# Mean nearest-neighbour distance, density of states near the Fermi level and work function: films that contain germanium

This table holds calculated mean nearest-neighbour distance, density of states near the Fermi level and work function for 7 films that contain germanium. The method is LDA, and the program is GPAW.

\begin{tabular}{lrrrrr}
\hline
crystal & crystal structure & film & mean nearest-neighbour distance (Å) & DOS within 0.2 eV of the Fermi level (states/eV per atom) & work function (eV) \\
\hline
Si2GeC(11-20) & R3m & 5.0 Å & 1.9831 & 0.301 & 5.1 \\
Pt2SiGe(100) & Pmn2\_1 & 3.6 Å & 2.4158 & 0.516 & 5.0 \\
TaMnGe4(100) & C2/m & 12.2 Å & 2.5486 & 0.634 & 4.8 \\
SiGe2C(11-20) & R3m & 7.1 Å & 2.0537 & 0.235 & 4.7 \\
CaZnBeGe2(100) & P4/nmm & 6.1 Å & 2.4862 & 0.436 & 4.4 \\
ScRuGe(10-10) & P-62m & 11.9 Å & 2.5405 & 0.590 & 4.2 \\
Lu2Hf3Ge10(001) & – & 9 Å, Lu at the surface & 2.6242 & 0.474 & 4.1 \\
\hline
\end{tabular}

- The density of states near the Fermi level ranges from 0.235 states/eV per atom for SiGe2C(11-20) up to 0.634 states/eV per atom for TaMnGe4(100).
- Crystals with a higher density of states near the Fermi level mostly have a larger mean nearest-neighbour distance too.
- ScRuGe(10-10) and Lu2Hf3Ge10(001) go against this. ScRuGe(10-10) has the higher density of states near the Fermi level, 0.590 states/eV per atom to 0.474 states/eV per atom, while its mean nearest-neighbour distance of 2.5405 Å is smaller than the 2.6242 Å of Lu2Hf3Ge10(001).